# Calculated change in volume per atom and distance to the site's neighbours of point defects in crystals that contain nitrogen

Below are 10 point defects in crystals that contain nitrogen. For each one, SevenNet calculations at the SevenNet-l3i5 level give the change in volume per atom and distance to the site's neighbours shown.

| crystal | crystal structure | defect | change in volume (%) | mean distance to neighbours (Å) |
|---|---|---|---|---|
| Sc2AlN3 | P2/m | 8.33% C | 0.854 | 2.198 |
| HfTi4N5 | R-3m | O-doped, cell of 40 atoms | 0.296 | 2.231 |
| Hf5C2N3 | R-3m | O-doped, cell of 30 atoms | −0.353 | 2.338 |
| Al2Ga2AsN3 | P3m1 | Hg-doped, cell of 32 atoms | 4.604 | 2.238 |
| ScN | rock salt | 12.5% S | 6.502 | 2.412 |
| MgCN2 | R-3m | Ge-doped, cell of 64 atoms | 3.461 | 1.734 |
| In2AsN | P3m1 | C-doped, cell of 36 atoms | −0.222 | 2.254 |
| Hf2SN2 | P6_3/mmc | F-doped, cell of 30 atoms | 0.042 | 2.995 |
| AlGa3AsN3 | P3m1 | C-doped, cell of 32 atoms | 1.196 | 1.950 |
| TiN | I4/mmm | Cl-doped, −1% biaxial strain in the (001) plane, cell of 32 atoms | 1.836 | 2.284 |

The change in volume per atom ranges from −0.353 % for O-doped Hf5C2N3 up to 6.502 % for ScN with 12.5% S. This set of crystals shows no clear link between change in volume per atom and distance to the site's neighbours. If you average the change in volume per atom over the 3 crystals that contain hafnium, you get −0.005 %. For the remaining crystals you get 2.604 %.